For 12 crystals that contain platinum, the mean nearest-neighbour distance, elastic constant C12 and Debye temperature were calculated with PET-OMat-S using UPET. The values are given below. Unlike the other columns, the mean atomic mass is taken from the formula rather than from the calculations.

```
crystal,mean nearest-neighbour distance (Å),mean atomic mass (u),C12 (GPa),elastic Debye temperature (K)
NaInPtPb (F-43m),3.029,135,57.55,135
LaGa5Pt (P4/mmm),2.770,98,21.63,287
CoPdPt (P3m1),2.617,120,139.13,326
NiPtRu2 (P3m1),2.585,114,178.07,370
Pt4GeS5 (R-3m),2.530,101,96.36,228
Fe4Ni3Pt (P4/mmm),2.528,74,131.68,422
MnNi2Pt (R-3m),2.522,92,91.34,345
Al5Ni4Pt (P4/mmm),2.519,56,142.83,413
Fe4Pt (I4/mmm),2.506,84,128.43,335
CoNi6Pt (P4/mmm),2.486,76,163.82,424
Fe6Co6NiPt (P4mm),2.451,67,152.14,377
FePtSi4 (R-3m),2.328,61,121.40,354
```

The lowest Debye temperature is obtained for NaInPtPb (135 K) and the highest Debye temperature for CoNi6Pt (424 K). On the whole, Debye temperature increases along with elastic constant C12: where the elastic constant C12 is higher, the Debye temperature is usually higher too. Exceptions exist, such as CoPdPt compared with FePtSi4. The elastic constant C12 of CoPdPt (139.13 GPa) is higher than that of FePtSi4 (121.40 GPa), but its Debye temperature (326 K) is lower than 354 K. The 6 crystals that contain nickel have a mean Debye temperature of 392 K. For the remaining crystals it is 278 K.